Calculated density, Young's modulus, mean nearest-neighbour distance and bulk modulus for crystals of space group Amm2

This table covers 10 crystals of space group Amm2. It gives their density, Young's modulus, mean nearest-neighbour distance and bulk modulus, calculated with MACE-MPA-0. The program was MACE.

```
crystal        density (g/cm³)  Young's modulus (GPa)  mean nearest-neighbour distance (Å)  bulk modulus (GPa)
Ta2VCN2                  11.31                  194.1                                 2.00                 267
Al3BP3N                   2.67                  124.7                                 1.98                 101
Li4Fe4As3P                4.95                   93.9                                 2.40                  69
MgFeS2O8                  3.14                   92.6                                 1.58                  64
Al2In4B2Sb7As             5.24                   51.1                                 2.50                  51
BaScSiGe                  4.32                   52.1                                 2.79                  38
Fe2CoPd                   8.98                  146.1                                 2.55                 156
Ni2Pd4Sn3                10.14                   99.9                                 2.63                 134
WMo5C6                    9.90                  429.9                                 2.19                 385
Si5Pb3                    5.73                   27.5                                 2.51                  46
```

As a rule, the bulk modulus is higher where the Young's modulus is higher. The rule is not strict. An exception: Al3BP3N has a higher Young's modulus than Ni2Pd4Sn3 (124.7 GPa against 99.9 GPa). Its bulk modulus is lower all the same (101 GPa against 134 GPa). The bulk modulus ranges from 38 GPa for BaScSiGe to 385 GPa for WMo5C6.